**Table of change in volume per atom and distance to the site's neighbours for point defects in crystals that contain indium**

For each of 11 point defects in crystals that contain indium, the following table gives the change in volume per atom and distance to the site's neighbours as calculated with r2SCAN+D3(BJ) in VASP.

| crystal | crystal structure | defect | change in volume (%) | mean distance to neighbours (Å) |
|---|---|---|---|---|
| ZnIn2S4 | R3m | 6.25% Sb | 1.621 | 2.8826 |
| GaInTeSe | R3m | 25% Pb | 5.072 | 2.8777 |
| AlIn5Sb6 | Cm | 20% Cd | -0.759 | 2.7941 |
| In6Te3Se2S | P3m1 | 16.7% Cd | -1.278 | 2.7686 |
| In8Se7S | Pm | 6.25% Cd | -0.538 | 2.6686 |
| InSiTe3 | P-31m | Bi-doped, cell of 30 atoms | -0.545 | 2.6525 |
| AlGaIn2Te4 | P3m1 | Si-doped, cell of 32 atoms | -0.262 | 2.6467 |
| InSe | R3m | Mn-doped, cell of 28 atoms | -1.168 | 2.5628 |
| Ga3InTe2Se2 | P3m1 | As-doped, cell of 32 atoms | -1.059 | 2.4572 |
| GaIn3Se4 | P3m1 | 8.33% Si | -0.793 | 2.4204 |
| GaInS2 | P-3m1 | 25% As | 2.671 | 2.3963 |

With 2.8826 Å, ZnIn2S4 with 6.25% Sb shows the largest distance to the site's neighbours in the table, while the smallest distance to the site's neighbours, 2.3963 Å, belongs to GaInS2 with 25% As. Here the change in volume per atom and the distance to the site's neighbours appear to be largely unrelated. A mean distance to the site's neighbours of 2.5597 Å is found for the 5 entries that contain gallium, while the remaining entries give 2.7215 Å.